Crystals of three elements, Young's modulus, elastic constant C13, longitudinal speed of sound and formation energy

Listed below are the Young's modulus, elastic constant C13, longitudinal speed of sound and formation energy of 12 crystals of three elements, as calculated with PET-OMat-S+D3(BJ) in UPET.

| crystal | structure | Young's modulus (GPa) | C13 (GPa) | longitudinal speed of sound (km/s) | formation energy (eV/atom) |
|---|---|---|---|---|---|
| Hg2SeS | P3m1 | 40.3 | 36.7 | 3.04 | -0.167 |
| InAlN2 | P3m1 | 205.4 | 87.5 | 6.95 | -0.680 |
| CdZnS2 | P3m1 | 58.2 | 46.5 | 4.56 | -0.747 |
| CaMg2S3 | P-3m1 | 122.9 | 43.8 | 7.22 | -1.826 |
| Cu3SbS3 | R3c | 48.6 | 42.1 | 3.61 | -0.233 |
| Cd6Te5Se | P31m | 33.4 | 27.4 | 3.16 | -0.381 |
| CdHg4Te5 | I-4m2 | 37.5 | 35.6 | 2.84 | -0.137 |
| Hf3Si3N8 | R-3m | 213.9 | 151.2 | 6.46 | -1.210 |
| GaAlSb2 | R3m | 73.5 | 24.6 | 4.28 | -0.071 |
| GaInN2 | P3m1 | 195.1 | 78.7 | 6.15 | -0.259 |
| AlIn3S6 | R3 | 76.6 | 52.5 | 5.15 | -0.779 |
| CaMg2Se3 | P-3m1 | 104.7 | 33.7 | 5.35 | -1.546 |

In most cases, the crystal with the higher Young's modulus also has the higher longitudinal speed of sound. An exception: Hf3Si3N8 has a Young's modulus of 213.9 GPa and CaMg2S3 one of 122.9 GPa, so the Young's modulus of Hf3Si3N8 is higher. Even so, the longitudinal speed of sound of Hf3Si3N8 (6.46 km/s) is lower than that of CaMg2S3 (7.22 km/s). The 3 crystals that contain nitrogen have a mean Young's modulus of 204.8 GPa, while the others average 66.2 GPa. The highest Young's modulus in the table belongs to Hf3Si3N8, with 213.9 GPa, and the lowest to Cd6Te5Se, with 33.4 GPa.